## Electron affinity, band gap and ionisation energy of films with (0001) faces

The electron affinity, band gap and ionisation energy below were calculated for 11 films with (0001) faces with HSE06@PBE, using GPAW 26.7.0. Before these calculations, the crystal structures had been relaxed with PBEsol.

```
crystal          crystal structure                               film  electron affinity (eV)  band gap (eV)  ionisation energy (eV)
C(0001)                   P6_3/mmc                   10.4 Å, H-capped                     0.7            3.1                     3.8
Mg2Pt3O8(0001)                R-3m                             14.5 Å                     4.9            3.1                     8.0
Al2O3(0001)                 P3_121                             11.0 Å                     3.1            5.3                     8.4
Si15P2N18(0001)                  –              7 Å, P at the surface                     3.9            2.8                     6.7
GeO2(0001)                  P3_121                              5.7 Å                     5.7            3.8                     9.5
K3Sb(0001)                P6_3/mmc                              5.3 Å                     1.7            1.0                     2.6
Y2O3(0001)                   P-3m1                              5.8 Å                     2.0            5.6                     7.6
Si5Se2O8(0001)                   –             9 Å, Se at the surface                     3.6            3.6                     7.2
Si3Cl(0001)                      –  10 Å, H-capped, Cl at the surface                     4.5            1.4                     5.9
Si(0001)                  P6_3/mmc                   15.8 Å, H-capped                     3.6            1.2                     4.8
Si3H(0001)                       –   10 Å, H-capped, H at the surface                     3.5            1.5                     4.9
```

Crystals with a higher ionisation energy mostly have a larger band gap as well. Si3Cl(0001) goes against this: its ionisation energy is higher than that of C(0001) (5.9 eV against 3.8 eV), yet its band gap is smaller (1.4 eV against 3.1 eV). The band gap averages 4.3 eV among the 5 crystals that contain oxygen and 1.8 eV among the rest. Y2O3(0001) tops the table in band gap with 5.6 eV, while K3Sb(0001) is at the bottom with 1.0 eV.